**Table of electron affinity, ionisation energy and minimum direct gap for films with (001) faces**

The table below gives the electron affinity, ionisation energy and minimum direct gap of 9 films with (001) faces, calculated with PBE+D3 in CP2K. Each structure had first been relaxed with PBE.

```
crystal,crystal structure,film,electron affinity (eV),ionisation energy (eV),minimum direct gap (eV)
KClO4(001),Pnma,3.7 Å,1.827,7.2,5.4
AlPO4(001),P2_1,4.5 Å,2.717,8.2,5.5
Si5Te2O8(001),–,"9 Å, Te at the surface",4.046,5.6,1.6
Si5Se2O8(001),–,"9 Å, Se at the surface",4.061,6.4,2.4
ZnAs(001),Pbca,11.5 Å,4.119,4.7,0.7
Si5S2O8(001),–,"9 Å, S at the surface",4.244,7.1,2.9
SiO2(001),–,"9 Å, O at the surface",4.603,8.1,3.5
AgP2(001),P2_1/c,18.1 Å,4.997,5.3,0.4
SiGeO4(001),P2_1,14.3 Å,5.485,8.2,2.7
```

The minimum direct gaps and ionisation energies broadly rise together: crystals with a larger minimum direct gap mostly show a higher ionisation energy. Compare KClO4(001) with SiGeO4(001): the minimum direct gap is 5.4 eV for KClO4(001) and 2.7 eV for SiGeO4(001), so larger for KClO4(001), whereas the ionisation energy of KClO4(001), 7.2 eV, is lower than that of SiGeO4(001), 8.2 eV.